# Computed volumes per atom, crystals that contain indium

The table gives volumes per atom for 18 crystals that contain indium, calculated with MACE-MPA-0 in MACE. The column of mean atomic mass needs no calculation, only the formula.

```
crystal     structure  volume per atom (Å³)  mean atomic mass (u)
InPb4Te5       I4/mmm                 34.65                158.16
In3BiAsP         Imm2                 31.68                109.89
AlInAs2        Pmc2_1                 26.39                 72.91
AlInAsP           R3m                 24.74                 61.92
In2BAs3          P3m1                 24.54                 77.54
Ga3InSbP3          Cm                 24.32                 67.33
GaInS2           I222                 24.28                 62.17
In2AgAu          P3m1                 22.34                133.62
K3InF6          Fm-3m                 19.63                 34.61
InCu          WC type                 18.49                 89.18
InCuO          P4_322                 17.57                 64.79
YIn3O6             R3                 13.69                 52.94
AlGa2In3N6       P31m                 13.59                 49.58
InAgW2O8          I-4                 12.91                 59.86
CrInFeO4          R3m                 12.57                 40.95
InHO             Fddd                 12.46                 43.94
LiInSnO4       Pmc2_1                 12.09                 43.50
ScAlGaInN4       P2/m                 10.65                 39.06
```

The smallest volume per atom is that of ScAlGaInN4, 10.65 Å³. The largest is that of InPb4Te5, 34.65 Å³. Crystals with a higher mean atomic mass mostly have a larger volume per atom as well. Not every pair follows the tendency. InCu has a higher mean atomic mass than AlInAsP (89.18 u and 61.92 u), but its volume per atom is smaller (18.49 Å³ and 24.74 Å³). InAgW2O8 and K3InF6 give one more counter-example. With the higher mean atomic mass of the two, 59.86 u against 34.61 u, InAgW2O8 still has the smaller volume per atom: 12.91 Å³ against 19.63 Å³.